This entry lists 13 films with (110) faces together with their electron affinity, ionisation energy, band gap and surface energy, which I obtained from PBEsol calculations in VASP 6.6.1.

```
crystal         crystal structure    film  electron affinity (eV)  ionisation energy (eV)  band gap (eV)  surface energy (J/m²)
CdGeAs2(110)                I-42d   8.4 Å                     4.4                    4.98            0.5                    0.6
Lu2Si2O7(110)                C2/m  15.9 Å                     2.6                    6.65            4.1                    1.1
ZnSiP2(110)                 I-42d   5.7 Å                     5.3                    5.51            0.2                    1.0
MgCdSe2(110)                I-42d   4.2 Å                     3.7                    6.09            2.4                    0.4
HfSi2C3(110)               Cmc2_1   5.0 Å                     2.7                    3.77            1.1                    2.2
Ba2MgSO6(110)               Fm-3m  11.0 Å                     3.8                    5.06            1.2                    1.1
Mg2ZnCdO4(110)               P4mm  11.0 Å                     3.6                    4.69            1.1                    0.6
CsCl(110)               CsCl type   8.6 Å                     1.0                    5.41            4.4                    0.2
InCuSe2(110)                I-42d  10.2 Å                     4.5                    5.03            0.5                    0.4
SrS(110)                rock salt   4.2 Å                     1.9                    4.63            2.8                    0.7
BaS(110)                rock salt   6.7 Å                     2.4                    3.47            1.1                    0.8
LiZnN(110)           half-Heusler   8.6 Å                     3.2                    3.86            0.6                    1.2
CdTe(110)             zinc blende   4.6 Å                     3.4                    5.36            2.0                    0.2
```

The band gap ranges from 0.2 eV for ZnSiP2(110) to 4.4 eV for CsCl(110). Where the electron affinity is larger, the band gap tends to be smaller, with some exceptions. An exception I find is MgCdSe2(110), whose electron affinity (3.7 eV) is larger than that of HfSi2C3(110) (2.7 eV) while its band gap (2.4 eV) is larger than that of HfSi2C3(110) (1.1 eV). I get a mean band gap of 0.6 eV for the 3 crystals that contain zinc and 2.0 eV for the remaining ones.